Basal-plane product of resistivity and mean free path and minimum optical phonon frequency of crystals of space group P4/mmm

Calculations with PBEsol in Quantum ESPRESSO supply the basal-plane product of resistivity and mean free path and minimum optical phonon frequency of 11 crystals of space group P4/mmm, which the following table sets side by side.

| crystal | basal-plane product of resistivity and mean free path (×10⁻¹⁶ Ω m²) | min. optical phonon at Γ (cm⁻¹) |
|---|---|---|
| TiTaC2 | 9.267 | 242 |
| NiCu | 5.809 | 202 |
| ZrTaC2 | 10.100 | 196 |
| HfVB2 | 9.373 | 184 |
| NbAlCo2 | 8.022 | 169 |
| CuMo | 4.740 | 167 |
| Al2CoCu | 7.817 | 158 |
| NbAlRu2 | 15.856 | 158 |
| TiGa2Ag | 17.356 | 111 |
| Al2PtRh | 7.638 | 104 |
| CoPtSi2 | 6.868 | 41 |

Between CoPtSi2, at 41 cm⁻¹, and TiTaC2, at 242 cm⁻¹, lie the minimum optical phonon frequencies of all the other crystals. Knowing the basal-plane product of resistivity and mean free path of a crystal here tells us little about its minimum optical phonon frequency. Split the table in two: 3 crystals contain cobalt and average a minimum optical phonon frequency of 123 cm⁻¹, and the remaining ones average 170 cm⁻¹.